Computed formation energy, effective electron mass and band gap of crystals that contain gallium

This page collects the formation energy, effective electron mass and band gap of 7 crystals that contain gallium, as calculated with LDA in VASP 6.6.1. No calculation is needed for the mean atomic mass, which is fixed by the chemical formula. Some of these crystals exist only on paper, and calculations like these do not show which of them can be made.

```json
[
  {"crystal": "La2ScGaO6", "structure": "R-3", "formation energy (eV/atom)": -3.5206, "mean atomic mass (u)": 48.85, "electron mass (mₑ)": 2.1, "band gap (eV)": 4.38},
  {"crystal": "La2GaBO6", "structure": "Fm-3m", "formation energy (eV/atom)": -2.9270, "mean atomic mass (u)": 45.43, "electron mass (mₑ)": 0.4, "band gap (eV)": 3.27},
  {"crystal": "Lu2YGaO6", "structure": "P-6m2", "formation energy (eV/atom)": -3.4247, "mean atomic mass (u)": 60.46, "electron mass (mₑ)": 0.4, "band gap (eV)": 2.97},
  {"crystal": "AlGa4N5", "structure": "R3m", "formation energy (eV/atom)": -0.9863, "mean atomic mass (u)": 37.59, "electron mass (mₑ)": 0.2, "band gap (eV)": 2.24},
  {"crystal": "Al3Ga4As7", "structure": "Cm", "formation energy (eV/atom)": -0.3780, "mean atomic mass (u)": 63.16, "electron mass (mₑ)": 0.1, "band gap (eV)": 1.05},
  {"crystal": "Al2Ga2PN3", "structure": "I-42m", "formation energy (eV/atom)": -0.8622, "mean atomic mass (u)": 33.30, "electron mass (mₑ)": 0.2, "band gap (eV)": 0.68},
  {"crystal": "YScGaN3", "structure": "P3m1", "formation energy (eV/atom)": -1.5087, "mean atomic mass (u)": 40.93, "electron mass (mₑ)": 0.3, "band gap (eV)": 0.65}
]
```

Broadly speaking, crystals whose effective electron mass is larger mostly have a lower formation energy. The effective electron mass is largest for La2ScGaO6 and smallest for Al3Ga4As7, at 2.1 mₑ and 0.1 mₑ respectively. Taking only the 3 crystals that contain oxygen, the mean effective electron mass is 1.0 mₑ. For the others it is 0.2 mₑ.